### Maximum atomic spin moment, degree of spin polarisation near the Fermi level and density of states near the Fermi level of crystals that contain sulfur

Calculated maximum atomic spin moment, degree of spin polarisation near the Fermi level and density of states near the Fermi level of 15 crystals that contain sulfur. Method LDA (VWN), program FLEUR. Crystal structures relaxed with PBE+D3(BJ) before these calculations. Mean atomic mass follows from the formula, not from the calculations.

| crystal | structure | mean atomic mass (u) | max. spin moment of an atom (μB) | degree of spin polarisation (%) | DOS within 0.2 eV of the Fermi level (states/eV per atom) |
|---|---|---|---|---|---|
| VPtS4 | P2/m | 62.38 | 1.002 | 71.54 | 0.4 |
| VSnSe2S2 | P3m1 | 65.29 | 1.070 | 69.58 | 0.4 |
| VPtSe2S2 | P2/m | 78.01 | 1.106 | 65.55 | 0.5 |
| HfVS4 | P2/m | 59.61 | 0.829 | 58.74 | 0.6 |
| HfVSe2S2 | P-3m1 | 75.25 | 1.063 | 57.88 | 0.4 |
| V2Se2S | P-3m1 | 58.38 | 1.563 | 53.64 | 0.9 |
| VMoTe3S | P3m1 | 93.63 | 0.381 | 23.88 | 0.6 |
| V2Se3S | P3m1 | 61.81 | 0.475 | 14.75 | 0.8 |
| NbVS4 | P-6m2 | 45.35 | 0.551 | 14.56 | 0.8 |
| VWSe3S | P3m1 | 83.96 | 0.538 | 10.22 | 0.4 |
| CoS | P4/nmm | 45.50 | 0.122 | 7.69 | 1.1 |
| VSeS | P-6m2 | 53.99 | 0.168 | 4.25 | 1.0 |
| VWSe2S2 | P-6m2 | 76.14 | 0.471 | 3.50 | 0.4 |
| TiVS4 | P-3m1 | 37.84 | 0.230 | 3.45 | 0.6 |
| NbVTeS3 | P3m1 | 61.27 | 0.519 | 0.24 | 0.7 |

- VPtS4 has the highest degree of spin polarisation near the Fermi level (71.54 %), and NbVTeS3 has the lowest degree of spin polarisation near the Fermi level (0.24 %).
- Crystals with a larger maximum atomic spin moment mostly have a higher degree of spin polarisation near the Fermi level.
- Against the trend, V2Se2S has a larger maximum atomic spin moment than VPtS4, 1.563 μB against 1.002 μB, while its degree of spin polarisation near the Fermi level of 53.64 % is lower than the 71.54 % of VPtS4.
- A further exception: although the maximum atomic spin moment of NbVTeS3 (0.519 μB) is larger than that of CoS (0.122 μB), the degree of spin polarisation near the Fermi level of NbVTeS3 (0.24 %) is lower than that of CoS (7.69 %).